**Gap between filled and empty levels and distance to the site's neighbours for a set of point defects in crystals that contain fluorine**

The table below lists 7 point defects in crystals that contain fluorine with their gap between filled and empty levels and distance to the site's neighbours, all calculated with PBEsol in GPAW.

| crystal | crystal structure | defect | gap between filled and empty levels (eV) | mean distance to neighbours (Å) |
|---|---|---|---|---|
| NaTlF2 | R-3m | Pb-doped, cell of 28 atoms | 0.0 | 2.4386 |
| AlTlF4 | I4/mcm | O-doped, cell of 24 atoms | 0.3 | 1.8631 |
| Rb2MnF4 | I4/mmm | Au-doped, cell of 28 atoms | 0.0 | 2.3901 |
| Sr3AlO4F | I4/mcm | Cd-doped, cell of 36 atoms | 0.1 | 2.0825 |
| VF2 | P4_2/mnm | H-doped, +0.5% biaxial strain in the (001) plane, cell of 24 atoms | 0.4 | 1.9332 |
| PbF2 | Pnma | 25% In | 0.0 | 2.3762 |
| CsRbNaScF6 | F-43m | K-doped, cell of 40 atoms | 7.1 | 3.0043 |

Comparing the gap between filled and empty levels with the distance to the site's neighbours across the table shows no clear pattern.